**Crystals of space group Cm: calculated bulk modulus, shear modulus and formation energy**

For 11 crystals of space group Cm I calculated the bulk modulus, shear modulus and formation energy with PET-MAD-S 1.6+D3(BJ), running the calculations in UPET 0.3.1. The results are in the table that follows. The mean atomic mass is given by the formula and does not depend on the calculations.

| crystal | bulk modulus (GPa) | shear modulus (GPa) | mean atomic mass (u) | formation energy (eV/atom) |
|---|---|---|---|---|
| Br2Cl3F3 | 14.76 | 8.48 | 40.39 | -0.537 |
| Hf2SeS3 | 35.70 | 23.72 | 88.69 | -1.811 |
| Cd6TeSe2S3 | 53.45 | 14.05 | 88.02 | -0.747 |
| In3AsP2 | 63.85 | 28.65 | 80.22 | -0.354 |
| Al3As2P | 73.25 | 42.71 | 43.63 | -0.632 |
| InB5PN5 | 74.70 | 49.06 | 22.49 | -0.947 |
| AlB5PN5 | 79.22 | 55.97 | 15.17 | -1.026 |
| GaB5PN5 | 79.46 | 55.37 | 18.73 | -0.999 |
| Al2B3As5 | 98.98 | 73.43 | 46.10 | -0.126 |
| Sc2AlIn3N6 | 150.50 | 57.68 | 45.45 | -0.951 |
| Sc2GaIn3N6 | 204.90 | 111.08 | 49.01 | -0.772 |

A higher shear modulus usually goes with a higher bulk modulus here. Compare Hf2SeS3 with Cd6TeSe2S3. Although Hf2SeS3 has the higher shear modulus, 23.72 GPa against 14.05 GPa, its bulk modulus of 35.70 GPa is lower than that of Cd6TeSe2S3, 53.45 GPa. I find the highest shear modulus for Sc2GaIn3N6, 111.08 GPa, and the lowest for Br2Cl3F3, 8.48 GPa.